The table that follows reports the volume per atom, maximum zone-centre phonon frequency without LO shift and maximum atomic spin moment of 6 crystals that contain chromium, each calculated with r2SCAN+rVV10 in the unnamed code.

| crystal | structure | volume per atom (Å³) | max. phonon at Γ, no LO shift (cm⁻¹) | max. spin moment of an atom (μB) |
|---|---|---|---|---|
| CrBr3 | R-3 | 26.5 | 305 | 2.846 |
| CrSBr | Pmmn | 22.2 | 361 | 2.778 |
| CrCl3 | R-3 | 22.1 | 376 | 2.700 |
| CrI3 | R-3 | 34.1 | 253 | 3.067 |
| CrF2 | P2_1/c | 12.8 | 522 | 3.088 |
| CrBr2 | C2/m | 26.7 | 272 | 3.553 |

- The maximum zone-centre phonon frequency without LO shift ranges from 253 cm⁻¹ for CrI3 up to 522 cm⁻¹ for CrF2.
- The ranking by volume per atom is the exact reverse of the ranking by maximum zone-centre phonon frequency without LO shift for every crystal in the table.
- The series CrCl3 376 cm⁻¹, CrBr3 305 cm⁻¹, CrI3 253 cm⁻¹ differs only in one element, which descends its group, and the maximum zone-centre phonon frequency without LO shift falls with each step.